# Computed density of states near the Fermi level, distance to the site's neighbours and change in volume per atom, point defects in crystals that contain aluminium

Included here are 12 point defects in crystals that contain aluminium, each with its density of states near the Fermi level, distance to the site's neighbours and change in volume per atom. The calculations were carried out in the unnamed code at the r2SCAN level.

| crystal | crystal structure | defect | DOS within 0.4 eV of the Fermi level (states/eV per atom) | mean distance to neighbours (Å) | change in volume (%) |
|---|---|---|---|---|---|
| Li5Al4 | C2/m | Pb-doped, cell of 72 atoms | 0.1 | 3.010 | 0.90 |
| VAl3 | I4/mmm | 11.1% Ta | 0.2 | 2.776 | 1.03 |
| AlAs | NiAs type | Ge-doped, cell of 48 atoms | 0.2 | 2.670 | 0.54 |
| Al3Ir | P6_3/mmc | 5.56% Pt | 0.2 | 2.694 | 0.14 |
| AlPd | P2_13 | Ga-doped, cell of 32 atoms | 0.3 | 2.618 | 0.12 |
| ScAl3 | Cu3Au type | 25% Ti | 0.3 | 2.838 | -2.58 |
| Al2CoRu | Heusler | Cu-doped, cell of 32 atoms | 0.3 | 2.551 | -0.28 |
| ScAl2 | cubic Laves | 12.5% Hf | 0.5 | 3.144 | -0.76 |
| AlNi | CsCl type | 12.5% Hf | 0.5 | 2.578 | 5.04 |
| AlPt3 | I4/mcm | Ni-doped, cell of 32 atoms | 0.5 | 2.716 | -0.93 |
| AlRu | CsCl type | As-doped, cell of 32 atoms | 0.6 | 2.728 | 0.98 |
| TiAl | P4/mmm | In-doped, cell of 32 atoms | 0.8 | 2.898 | 1.09 |

Sorting by distance to the site's neighbours does not bring the values of density of states near the Fermi level into any recognisable order. At 3.144 Å, the distance to the site's neighbours of ScAl2 with 12.5% Hf is the largest in the table, whereas that of Cu-doped Al2CoRu, at 2.551 Å, is the smallest. Al3Ir with 5.56% Pt (2.694 Å) and Ni-doped AlPt3 (2.716 Å) are almost matched in distance to the site's neighbours, yet their density of states near the Fermi level differs noticeably, at 0.2 states/eV per atom and 0.5 states/eV per atom respectively.